**Elastic constant C11, elastic constant C12 and Fermi velocity computed for a set of elemental crystals**

The table lists the elastic constant C11, elastic constant C12 and Fermi velocity of 6 elemental crystals, calculated with r2SCAN+D3(BJ) in GPAW.

| crystal | C11 (GPa) | C12 (GPa) | mean Fermi velocity (×10⁵ m/s) |
|---|---|---|---|
| Na (bcc) | 9.23 | 7.57 | 11.3 |
| Ag (bcc) | 105.25 | 114.05 | 14.3 |
| Tl (hcp) | 37.03 | 33.89 | 11.6 |
| Ca (fcc) | 23.85 | 16.33 | 4.6 |
| Cd (hcp) | 138.52 | 55.68 | 14.5 |
| Li (bcc) | 15.01 | 13.56 | 9.3 |

Of all entries, the Fermi velocity of Cd was highest (14.5 ×10⁵ m/s), and that of Ca was lowest (4.6 ×10⁵ m/s). As a tendency, the elastic constant C11 was higher for crystals with a higher Fermi velocity. Na was an exception when compared with Ca. Its Fermi velocity was higher, 11.3 ×10⁵ m/s against 4.6 ×10⁵ m/s, and yet its elastic constant C11 was lower, 9.23 GPa against 23.85 GPa.